Effective electron mass, minimum direct gap and effective hole mass: values for crystals that contain germanium

Listed here are 13 crystals that contain germanium with their effective electron mass, minimum direct gap and effective hole mass. The values were calculated with GLLB-SC, using GPAW. The calculations start from structures relaxed beforehand with PBEsol. The column of mean atomic mass is fixed by the formula of each crystal and is not a computed result.

```
crystal                electron mass (mₑ)  minimum direct gap (eV)  hole mass (mₑ)  mean atomic mass (u)
ZnTl2GeSe4 (I-42m)                    0.5                      1.1           0.548                107.83
TiPtGe (half-Heusler)                 0.5                      2.3           0.620                105.19
GeSnTeSe (R3m)                        0.3                      0.4           0.101                 99.48
Ge5Te2Se2S (Cm)                       0.1                      0.6           0.085                 80.84
Hf2GeN4 (Pm)                          0.4                      2.8           2.325                 69.38
Hf3Ge3N8 (P-6)                        0.3                      3.2           1.887                 61.82
SiGe (I-4m2)                          0.3                      0.9           0.163                 50.36
ZnGeP2 (I-42d)                        0.4                      2.2           0.217                 49.99
HfGe5N8 (I-4)                         0.2                      2.7           1.149                 46.69
GeSn3O8 (P2/m)                        0.2                      2.9           1.790                 46.40
HfSiGe4N8 (C2/m)                      0.2                      2.1           0.531                 43.51
MgGa2GeN4 (I-4)                       0.2                      3.5           0.609                 36.55
MgGeN2 (Pna2_1)                       0.3                      4.7           0.709                 31.24
```

The minimum direct gap ranges from 0.4 eV for GeSnTeSe to 4.7 eV for MgGeN2. There is a general tendency for the effective hole mass to be larger in crystals with a larger minimum direct gap. One exception is MgGeN2: its minimum direct gap of 4.7 eV is larger than the 2.8 eV of Hf2GeN4, but its effective hole mass, 0.709 mₑ, is smaller than that of Hf2GeN4, 2.325 mₑ. MgGa2GeN4 and HfGe5N8 also depart from the tendency: MgGa2GeN4 has the larger minimum direct gap (3.5 eV against 2.7 eV), yet its effective hole mass of 0.609 mₑ is smaller than the 1.149 mₑ of HfGe5N8. Averaged over the 3 crystals that contain selenium, the minimum direct gap is 0.7 eV. The remaining crystals average 2.7 eV.